The table below lists the extinction coefficient at 193 nm and refractive index at 193 nm of 10 crystals of three elements, all calculated with SCAN in VASP. The crystal structures used here had been relaxed beforehand with r2SCAN.

```
crystal                    extinction coefficient at 193 nm  refractive index at 193 nm
CdSnSe (Cmme)                                         1.633                       0.639
HgSnSe (Cmme)                                         1.623                       0.936
CrW3O12 (I4mm)                                        1.656                       1.145
ReW3O12 (I4mm)                                        0.965                       1.245
W3MoO12 (I4mm)                                        0.913                       1.434
GaInS2 (I4/mcm)                                       1.737                       1.858
Mn4Al5Co (P4/mmm)                                     2.391                       2.069
SrSiO3 (cubic perovskite)                             0.105                       2.154
AgGaS2 (I4/mcm)                                       1.759                       2.229
SrGeO3 (cubic perovskite)                             0.208                       2.273
```

Knowing the extinction coefficient at 193 nm of a crystal here tells you little about its refractive index at 193 nm, since the two show no clear connection.